This table lists the minimum direct gap and effective electron mass of 12 crystals that contain tin. The values were calculated with PBE in VASP. Before these calculations, all structures were relaxed with r2SCAN. The mean atomic mass depends only on the chemical formula. It is therefore not a calculated property.

| crystal | structure | minimum direct gap (eV) | electron mass (mₑ) | mean atomic mass (u) |
|---|---|---|---|---|
| Sn3N4 | Fd-3m | 0.499 | 0.09 | 58.88 |
| ZnAg2SnS4 | Pmn2_1 | 0.444 | 0.11 | 66.01 |
| Hf2Sn2SeS7 | Cm | 0.297 | 0.20 | 74.82 |
| SrSn2PbO6 | P4/mmm | 2.411 | 0.24 | 62.82 |
| Zn4SiSnO8 | I-4 | 1.874 | 0.27 | 38.31 |
| GeSnTeSe | R3m | 0.454 | 0.34 | 99.48 |
| Si7SnC8 | P3m1 | 2.508 | 0.39 | 25.71 |
| MgCdSnO3 | Pmm2 | 0.922 | 0.40 | 50.57 |
| ZnCdSnO3 | Pmm2 | 0.819 | 0.40 | 57.42 |
| SnSiO4 | Fmmm | 2.395 | 0.53 | 35.13 |
| SnSiO4 | P2_1 | 3.208 | 0.59 | 35.13 |
| Ba3Ti2SnO9 | Cmm2 | 2.473 | 1.13 | 51.36 |

The minimum direct gap and the effective electron mass seem to rise together. There may be exceptions to this. The trend does not hold for SrSn2PbO6 and ZnCdSnO3. SrSn2PbO6 has a minimum direct gap of 2.411 eV, while ZnCdSnO3 has 0.819 eV. However, SrSn2PbO6 has an effective electron mass of 0.24 mₑ, which is smaller than the 0.40 mₑ of ZnCdSnO3. Another case is Si7SnC8 compared with SnSiO4 (Fmmm). Here Si7SnC8 has 2.508 eV for the minimum direct gap and SnSiO4 (Fmmm) has 2.395 eV. For the effective electron mass, the value of Si7SnC8 is 0.39 mₑ and that of SnSiO4 (Fmmm) is 0.53 mₑ. This means that Si7SnC8 has the larger minimum direct gap but a smaller effective electron mass. A mean effective electron mass of 0.51 mₑ is found for the 7 crystals that contain oxygen. The remaining crystals give a mean of 0.23 mₑ.